This table records the work function and density of states near the Fermi level obtained for 11 films with (001) faces that contain carbon. All values were calculated with r2SCAN in GPAW. The crystal structures had been relaxed with PBEsol before these calculations.

| crystal | crystal structure | film | work function (eV) | DOS within 0.2 eV of the Fermi level (states/eV per atom) |
|---|---|---|---|---|
| NbC(001) | – | 9 Å, Nb at the surface | 3.46 | 0.37 |
| VC(001) | – | 8 Å, V at the surface | 4.18 | 0.58 |
| HfC(001) | – | 12 Å, Hf at the surface | 4.18 | 0.13 |
| TiC(001) | rock salt | 17.2 Å | 4.54 | 0.11 |
| TaC(001) | – | 9 Å, Ta at the surface | 3.42 | 0.29 |
| HfNbC2(001) | – | 9 Å, Hf at the surface | 3.47 | 0.26 |
| Hf2Ta3C5(001) | – | 11 Å, Hf at the surface | 3.01 | 0.29 |
| VWC2(001) | – | 8 Å, W at the surface | 4.34 | 0.53 |
| WC(001) | Cmcm | 8.9 Å | 4.61 | 0.53 |
| Ta3Nb2C5(001) | – | 11 Å, Nb at the surface | 3.54 | 0.31 |
| HfTi2C3(001) | – | 13 Å, Hf at the surface | 4.09 | 0.15 |

The calculated density of states near the Fermi level was highest for VC(001) (0.58 states/eV per atom) and lowest for TiC(001) (0.11 states/eV per atom). The density of states near the Fermi level showed no clear dependence on work function across the table. The mean density of states near the Fermi level was 0.21 states/eV per atom for the 4 crystals that contain hafnium, and 0.39 states/eV per atom for the rest.